### Crystals of space group Immm: formation energy, density of states near the Fermi level and mean nearest-neighbour distance

The values below are calculated, not measured. They give the formation energy, density of states near the Fermi level and mean nearest-neighbour distance of 13 crystals of space group Immm, from vdW-DF-cx runs in SIESTA.

| crystal | formation energy (eV/atom) | DOS within 0.2 eV of the Fermi level (states/eV per atom) | mean nearest-neighbour distance (Å) |
|---|---|---|---|
| Hf3BN2 | −1.73 | 0.23 | 2.299 |
| NbVSi2 | −0.34 | 0.63 | 2.521 |
| Hf2NbN3 | −1.93 | 0.31 | 2.224 |
| Ag3SCl2 | −0.40 | 0.43 | 2.634 |
| ZrVSi2 | −0.40 | 0.56 | 2.569 |
| TiVSi2 | −0.47 | 0.61 | 2.523 |
| Hf3GaN2 | −1.27 | 0.29 | 2.262 |
| PtGe2Te3 | −0.07 | 0.40 | 2.831 |
| Zr2NbN3 | −1.95 | 0.36 | 2.246 |
| Ag3SF2 | −0.79 | 0.33 | 2.398 |
| Ti2NbN3 | −1.96 | 0.42 | 2.115 |
| Hf3AlN2 | −1.10 | 0.30 | 2.251 |
| NbCr2N3 | −1.02 | 0.33 | 2.048 |

The mean nearest-neighbour distance is largest for PtGe2Te3 (2.831 Å) and smallest for NbCr2N3 (2.048 Å). The table shows a trend. When the formation energy is higher, the mean nearest-neighbour distance is mostly larger too. Compare NbCr2N3 and Hf3BN2: formation energy −1.02 eV/atom and −1.73 eV/atom, mean nearest-neighbour distance 2.048 Å and 2.299 Å. Here the crystal with the higher formation energy has the smaller mean nearest-neighbour distance, against the trend. Going down a group changes one element in Ti2NbN3 2.115 Å, Zr2NbN3 2.246 Å, Hf2NbN3 2.224 Å. The mean nearest-neighbour distance does not simply rise or fall.